# Computed mean nearest-neighbour distance and elastic constant C44 for crystals that contain zirconium

For 12 crystals that contain zirconium, the table reports the mean nearest-neighbour distance and elastic constant C44 as calculated with PET-MAD-S 1.6 in UPET 0.3.1.

\begin{tabular}{lrrr}
\hline
crystal & structure & mean nearest-neighbour distance (Å) & C44 (GPa) \\
\hline
ZrGeO4 & I4\_1/a & 1.83 & 77.0 \\
ZrSiC2 & P-4m2 & 2.00 & 53.8 \\
Zr3Ge3N8 & R-3m & 2.05 & 73.7 \\
ZrTiC2 & P6\_3mc & 2.09 & 93.4 \\
Zr2VCN2 & P3m1 & 2.20 & 171.2 \\
ZrNb3WC5 & R3m & 2.23 & 199.4 \\
Zr3CN2 & I4/mmm & 2.30 & 125.2 \\
Zr3CN2 & P-3m1 & 2.30 & 169.2 \\
Zr3TaC4 & Pm-3m & 2.32 & 130.0 \\
Zr2Ge2PI & P4mm & 2.73 & 26.1 \\
ZrHfAl4 & F-43m & 2.78 & 92.8 \\
Zr2ZnPd & Heusler & 2.88 & 32.9 \\
\hline
\end{tabular}

The mean nearest-neighbour distance and the elastic constant C44 show no clear relation in this table. Of all entries, Zr2ZnPd has the largest mean nearest-neighbour distance (2.88 Å) and ZrGeO4 the smallest mean nearest-neighbour distance (1.83 Å).